The longitudinal speed of sound, density and elastic constant C12 shown for these 9 crystals that contain zinc come from PBE calculations run in VASP.

| crystal | longitudinal speed of sound (km/s) | density (g/cm³) | C12 (GPa) |
|---|---|---|---|
| Hf2Zn (I4/mmm) | 4.0 | 11.8 | 60.83 |
| ZnIn4CdO8 (F-43m) | 5.5 | 6.5 | 105.49 |
| ZnHgS2 (P6_3mc) | 3.8 | 5.9 | 43.70 |
| Zn5TeC2 (P-62m) | 4.4 | 5.8 | 51.50 |
| MgZnGa4O8 (F-43m) | 7.0 | 5.4 | 134.41 |
| ZnCd2Te2Se (P3m1) | 3.4 | 5.4 | 28.64 |
| MgZnGe2O6 (R3) | 7.0 | 5.4 | 133.51 |
| MgZnAl4O8 (F-43m) | 9.0 | 4.0 | 145.15 |
| ZnCl2 (I-42d) | 2.3 | 2.6 | 0.66 |

- The highest longitudinal speed of sound is found for MgZnAl4O8 and the lowest for ZnCl2, with 9.0 km/s and 2.3 km/s.
- A higher elastic constant C12 mostly goes with a higher longitudinal speed of sound.
- Hf2Zn has a higher elastic constant C12 than Zn5TeC2 (60.83 GPa against 51.50 GPa). Its longitudinal speed of sound, at 4.0 km/s, is nevertheless lower than the 4.4 km/s of Zn5TeC2.
- Crystals that contain magnesium, 3 in number, average 7.7 km/s in longitudinal speed of sound. The remaining ones average 3.9 km/s.

PBE tends to give slightly larger volumes than measured. The resulting densities are slightly too low.